The following table gives calculated mean nearest-neighbour distance and band gap for 10 crystals that contain selenium. The calculations used PBE+D4 and were carried out with the unnamed code.

```
crystal,structure,mean nearest-neighbour distance (Å),band gap (eV)
KLiSe,P4/nmm,2.859,2.6
Na2Se,P6_3/mmc,2.952,1.1
Al2TeSe,R3m,2.548,1.0
GaSe,P6_3mc,2.453,0.8
As2SeS2,Cm,2.426,0.7
Zn2TeSe,R3m,2.498,0.6
As2Se3,C2/m,2.533,0.5
Ga2TeSe,R3m,2.505,0.3
Cd2TeSe,R3m,2.691,0.2
Hg2TeSe,R3m,2.711,0.0
```

Na2Se shows the largest mean nearest-neighbour distance in the set, 2.952 Å, while As2SeS2 shows the smallest, 2.426 Å. No systematic connection between the band gap and the mean nearest-neighbour distance is apparent in these data. Moving down the group gives a mean nearest-neighbour distance that increases without exception: Zn2TeSe 2.498 Å, Cd2TeSe 2.691 Å, Hg2TeSe 2.711 Å.